The density of states near the Fermi level, maximum atomic spin moment and work function of films with (001) faces that contain iron

Using VASP 6.6.1 at the LDA level, the density of states near the Fermi level, maximum atomic spin moment and work function were worked out for 8 films with (001) faces that contain iron, as the table shows. The atomic positions and cells came from an earlier relaxation with PBE.

```
crystal          crystal structure                    film  DOS within 0.2 eV of the Fermi level (states/eV per atom)  max. spin moment of an atom (μB)  work function (eV)
Cr3Fe2B5(001)                    –  7 Å, Fe at the surface                                                      0.727                               1.6                 5.2
MnFeO2(001)               I4_1/amd                   8.9 Å                                                      0.737                               4.1                 3.8
FeB(001)                      Pnma                   8.0 Å                                                      0.758                               1.8                 5.1
FeGe(001)                    P2_13                   4.7 Å                                                      0.834                               2.0                 4.7
MnFe2CoNi2(001)               P2/m                   6.1 Å                                                      0.982                               3.0                 5.1
FeNi(001)                        –  9 Å, Fe at the surface                                                      1.156                               2.9                 4.6
Fe(001)                        bcc                   7.1 Å                                                      1.319                               2.8                 4.3
Fe5Ni7Ru2(001)                   –  9 Å, Ru at the surface                                                      1.548                               2.6                 4.8
```

No crystal in the table exceeded the maximum atomic spin moment of MnFeO2(001), which came to 4.1 μB, and none fell below the 1.6 μB of Cr3Fe2B5(001). The work function and the maximum atomic spin moment tended to move in opposite directions in this table. A counterexample came from MnFe2CoNi2(001) and FeGe(001): with 5.1 eV the work function of MnFe2CoNi2(001) was larger than the 4.7 eV of FeGe(001), but its maximum atomic spin moment of 3.0 μB was larger than 2.0 μB.